For 12 crystals of space group P31m, the table reports formation energy and lattice parameter a as obtained from calculations with PBE+D3(BJ). These calculations were carried out in VASP. The mean atomic mass requires no calculation beyond the formula of each crystal.

```
crystal	formation energy (eV/atom)	mean atomic mass (u)	a (Å)
Al2Ga3InN6	-0.774	38.5	5.584
Ge2SnSe3S3	-0.285	66.3	6.221
Hf6Te5SeS6	-1.270	110.0	6.404
ZrTiBr3Cl3	-1.666	60.6	6.512
Ga2In2TeSeS2	-0.452	80.0	6.712
Ga3In9TeSe6S5	-0.501	83.5	6.784
Zn6P3Br2Cl	-0.408	56.7	6.880
Cd2AsPTe6	-0.010	109.6	7.025
AlGa2In3As3P3	-0.224	69.0	7.036
AlGa3In2As6	-0.256	76.3	7.103
Ca6P3Br2Cl	-1.665	44.1	7.318
Ca6As3Br2Cl	-1.640	55.0	7.492
```

At 7.492 Å, the lattice parameter a of Ca6As3Br2Cl is the largest in the set. At 5.584 Å, that of Al2Ga3InN6 is the smallest. Within this table, the mean atomic mass and the lattice parameter a show no evident correlation. The 4 crystals that contain arsenic have a mean lattice parameter a of 7.164 Å. The remaining crystals average 6.552 Å.